## Worked example: mean nearest-neighbour distance, effective hole mass, effective electron mass and density of crystals that contain antimony

The table below lists the mean nearest-neighbour distance, effective hole mass, effective electron mass and density of 6 crystals that contain antimony, all calculated with r2SCAN+rVV10 in VASP.

| crystal | structure | mean nearest-neighbour distance (Å) | hole mass (mₑ) | electron mass (mₑ) | density (g/cm³) |
|---|---|---|---|---|---|
| CrSb2F12 | P-1 | 1.9104 | 2.6 | 1.0 | 4.46 |
| BiSbSe3 | R3m | 2.8622 | 0.2 | 0.1 | 6.71 |
| AlSbP2 | Cm | 2.4054 | 0.8 | 0.2 | 3.69 |
| SnBiSbTe4 | C2/m | 3.0593 | 0.2 | 0.2 | 6.81 |
| ScGeSbS4 | R3m | 2.5584 | 0.7 | 1.0 | 3.88 |
| GeBiSbTe4 | R3m | 2.9961 | 0.1 | 0.1 | 6.79 |

- Of the crystals in the table, SnBiSbTe4 has the highest density, at 6.81 g/cm³, and AlSbP2 has the lowest, at 3.69 g/cm³.
- In most cases, a crystal whose mean nearest-neighbour distance is larger also has a higher density.
- Not every pair follows this. The density of AlSbP2 (3.69 g/cm³) is lower than that of CrSb2F12 (4.46 g/cm³), even though AlSbP2 has a larger mean nearest-neighbour distance, 2.4054 Å against 1.9104 Å.
- If we pick out the 3 crystals that contain bismuth, their average density is 6.77 g/cm³. For the others, it is 4.01 g/cm³.

Whether every one of these crystals can be made is not something these calculations reveal, and some exist only on paper.